Listed here are 8 crystals that contain indium together with their band gaps, as calculated in GPAW at the PBE0@PBE level. Before these calculations, the structures had been relaxed using r2SCAN. No calculation is needed for the mean atomic mass, which is determined by the formula.

```
crystal           band gap (eV)  mean atomic mass (u)
InI (Cmcm)                 2.31                 120.9
AlGaInAs3 (Imm2)           1.81                  72.7
InPS4 (I-4)                4.20                  45.7
AlIn2P3 (I-4m2)            2.68                  58.3
Al3InN4 (Pm)               4.00                  31.5
In2O3 (Pbcn)               3.12                  55.5
KNa2InF6 (Fm-3m)           7.27                  31.4
In6WO12 (R-3)              4.33                  56.0
```

Of the crystals listed, KNa2InF6 has the largest band gap (7.27 eV) and AlGaInAs3 the smallest (1.81 eV). Where the band gap is larger, the mean atomic mass is usually lower, although the relation is not strict. The tendency does not hold for In6WO12 and Al3InN4. Although In6WO12 has a larger band gap (4.33 eV, against 4.00 eV for Al3InN4), its mean atomic mass of 56.0 u is higher than the 31.5 u of Al3InN4.